Density of states near the Fermi level and maximum shift of a host atom of niobium vacancies in crystals that contain carbon

The table below lists the density of states near the Fermi level and maximum shift of a host atom of 8 niobium vacancies in crystals that contain carbon, all calculated with PBE in VASP.

```
crystal    crystal structure                                              defect  DOS within 0.4 eV of the Fermi level (states/eV per atom)  max. shift of a host atom (Å)
Ti2TaNbC4               P2/m                        Nb vacancy, cell of 31 atoms                                                      0.281                           0.08
Nb2C               CdI2 type                        Nb vacancy, cell of 26 atoms                                                      0.554                           0.09
TiTaNb2C4               P2/m          Nb vacancy (site 1 of 2), cell of 31 atoms                                                      0.283                           0.09
Ti2NbCN2                P3m1                        Nb vacancy, cell of 23 atoms                                                      0.345                           0.11
HfNbCN                  P3m1                        Nb vacancy, cell of 35 atoms                                                      0.236                           0.13
ZrNbCN                P4/mmm                        Nb vacancy, cell of 31 atoms                                                      0.350                           0.14
NbVC2                   R-3m                        Nb vacancy, cell of 27 atoms                                                      0.401                           0.14
Nb5CN4                  I4/m  Nb vacancy (next to 2 C and 4 N), cell of 29 atoms                                                      0.288                           0.25
```

- The highest density of states near the Fermi level in the table belongs to the Nb vacancy in Nb2C (0.554 states/eV per atom), the lowest to the Nb vacancy in HfNbCN (0.236 states/eV per atom).
- Knowing the density of states near the Fermi level of a crystal in this table tells us little about its maximum shift of a host atom.
- Although the density of states near the Fermi level is almost equal for the Nb vacancy in TiTaNb2C4 (0.283 states/eV per atom) and the Nb vacancy in Nb5CN4 (0.288 states/eV per atom), the maximum shift of a host atom differs markedly, 0.09 Å against 0.25 Å.